Calculated density, transverse speed of sound and maximum zone-centre phonon frequency without LO shift of 8 crystals of four elements are given below. Method: PET-OMat-S. Program: UPET.

| crystal | density (g/cm³) | transverse speed of sound (km/s) | max. phonon at Γ, no LO shift (cm⁻¹) |
|---|---|---|---|
| Ti2ZnNiO6 (R3) | 5.0 | 3.68 | 676.4 |
| RbLaV2O6 (Fm-3m) | 5.8 | 3.63 | 745.9 |
| In5Sb2As2P (R3m) | 5.2 | 2.01 | 279.5 |
| CoCuPdPt (Pmmm) | 12.9 | 2.19 | 220.5 |
| Al8Co3Cu3Rh2 (Pmm2) | 6.4 | 3.42 | 384.0 |
| Al3SbAsP (P3m1) | 3.5 | 3.16 | 407.6 |
| TiTa3Nb2C3 (Cm) | 10.8 | 3.01 | 655.9 |
| AlInAsP (Pmm2) | 4.1 | 2.88 | 384.1 |

- Ti2ZnNiO6 has the highest transverse speed of sound in the table (3.68 km/s), In5Sb2As2P the lowest (2.01 km/s).
- As a tendency, transverse speed of sound is higher in crystals whose maximum zone-centre phonon frequency without LO shift is higher.
- The tendency does not hold for TiTa3Nb2C3 and Al8Co3Cu3Rh2. Although the maximum zone-centre phonon frequency without LO shift of TiTa3Nb2C3 (655.9 cm⁻¹) is higher than that of Al8Co3Cu3Rh2 (384.0 cm⁻¹), its transverse speed of sound (3.01 km/s) is lower than that of Al8Co3Cu3Rh2 (3.42 km/s).